Computed maximum shift of a host atom, outward shift of the neighbours and defect formation energy of selected oxygen vacancies in crystals that contain oxygen

In the table, calculated values of the maximum shift of a host atom, outward shift of the neighbours and defect formation energy are given for 9 oxygen vacancies in crystals that contain oxygen. The calculations were performed with MACE at the MACE-MPA-0 level.

| crystal | crystal structure | defect | max. shift of a host atom (Å) | mean outward shift of neighbours (Å) | defect formation energy (eV) |
|---|---|---|---|---|---|
| Ti2SiGeO8 | C2 | O vacancy (site 1 of 4), cell of 23 atoms | 0.92 | -0.306 | 4.25 |
| MgZn3Cd2O6 | Cm | O vacancy (site 1 of 6), cell of 35 atoms | 0.63 | -0.088 | 2.85 |
| AlGaIn2O6 | Cm | O vacancy (next to 2 Al and 1 In), cell of 29 atoms | 0.46 | 0.039 | 3.89 |
| LaAgO2 | P6_3/mmc | O vacancy, cell of 31 atoms | 0.39 | -0.391 | 4.31 |
| TiO2 | P4_2/mnm | O vacancy, cell of 23 atoms | 0.38 | 0.313 | 4.58 |
| BaTiO3 | Cmm2 | O vacancy (5-fold site), +2.4% biaxial strain in the (110) plane, cell of 39 atoms | 0.36 | 0.361 | 4.74 |
| Ti3NbO8 | Pmm2 | O vacancy (site 6 of 6), cell of 23 atoms | 0.18 | 0.006 | 5.81 |
| Y2TaNbO8 | C2 | O vacancy (site 3 of 4), cell of 23 atoms | 0.15 | 0.152 | 6.22 |
| LuYTa2O8 | C2 | O vacancy (site 4 of 4), cell of 23 atoms | 0.15 | 0.128 | 6.19 |

- Among the crystals listed, the defect formation energy is highest for the O vacancy in Y2TaNbO8, at 6.22 eV, and lowest for the O vacancy in MgZn3Cd2O6, at 2.85 eV.
- A tendency is observed for the maximum shift of a host atom to be smaller where the defect formation energy is higher.
- Not every pair fits. For the O vacancy in Ti2SiGeO8 the defect formation energy is 4.25 eV and the maximum shift of a host atom is 0.92 Å. For the O vacancy in MgZn3Cd2O6 they are 2.85 eV and 0.63 Å. The maximum shift of a host atom of the O vacancy in Ti2SiGeO8 is larger, although its defect formation energy is higher.

All defects are neutral. Their energies are given for atoms exchanged with the pure elements.